Here are mean nearest-neighbour distance, density and effective hole mass for 11 crystals that contain silicon. The calculations used vdW-DF-cx and were carried out in SIESTA. Unlike the other columns, the mean atomic mass needs no calculation. It is fixed by the formula.

```
crystal,mean atomic mass (u),mean nearest-neighbour distance (Å),density (g/cm³),hole mass (mₑ)
Hf2TiSi3C6 (P31m),46.76,1.95,6.11,0.87
SiGeO4 (Cmmm),27.45,1.82,5.15,1.27
Ca2SiO4 (I4/mmm),24.61,1.95,3.81,1.15
Si3GeO8 (Pmmm),23.74,1.80,4.68,1.24
HfSiO4 (Cmmm),45.10,1.86,7.31,1.63
HfSiC2 (P6_3mc),57.65,1.98,7.24,1.35
ZnSiN2 (P3m1),30.37,1.79,4.76,0.61
TiSiC2 (P-4m2),24.99,1.95,3.51,0.74
LuScSi2O7 (C2),35.28,1.74,4.88,2.70
SiSn3O8 (R-3),42.68,1.93,6.77,2.15
Li4Si2PN3 (Amm2),15.69,1.85,1.52,0.92
```

Crystals with a higher mean atomic mass mostly have a higher density as well. TiSiC2 and Si3GeO8 are one exception to this. The mean atomic mass of TiSiC2 is higher (24.99 u against 23.74 u). Its density is lower (3.51 g/cm³ against 4.68 g/cm³). Compared with Si3GeO8, the crystal TiSiC2 has heavier atoms and a lower density. More room per atom explains this. The volumes per atom are 11.84 Å³ for TiSiC2 and 8.41 Å³ for Si3GeO8. The density ranges from 1.52 g/cm³ for Li4Si2PN3 to 7.31 g/cm³ for HfSiO4.